# Worked example: Young's modulus and formation energy of crystals that contain germanium

We start with a table of 9 crystals that contain germanium. Its columns show the Young's modulus and formation energy, each calculated with the unnamed code at the PBEsol level.

| crystal | structure | Young's modulus (GPa) | formation energy (eV/atom) |
|---|---|---|---|
| Ba2ZrGeO6 | P4/mmm | 261.5 | -2.815 |
| Zr2Si3GeO12 | P2 | 64.6 | -2.790 |
| MgZnSiGeP4 | I-4 | 102.1 | -0.295 |
| Si5Ge6Sn | Pm | 124.7 | 0.044 |
| Ge3SnSe2S6 | P1 | 27.9 | -0.311 |
| Ge6Te2Se3S | Cm | 77.5 | -0.191 |
| Cu4GeTe5 | R-3m | 81.1 | 0.013 |
| Cr3Ge2 | P-6m2 | 192.4 | 0.033 |
| Si3Ge3N8 | C2 | 308.9 | -0.620 |

The highest Young's modulus in this table is that of Si3Ge3N8, 308.9 GPa, while the lowest is that of Ge3SnSe2S6, 27.9 GPa. Knowing the formation energy of a crystal in this table tells us little about its Young's modulus. Ba2ZrGeO6 and Zr2Si3GeO12 have nearly the same formation energy (-2.815 eV/atom and -2.790 eV/atom), but their Young's modulus differs clearly: 261.5 GPa against 64.6 GPa.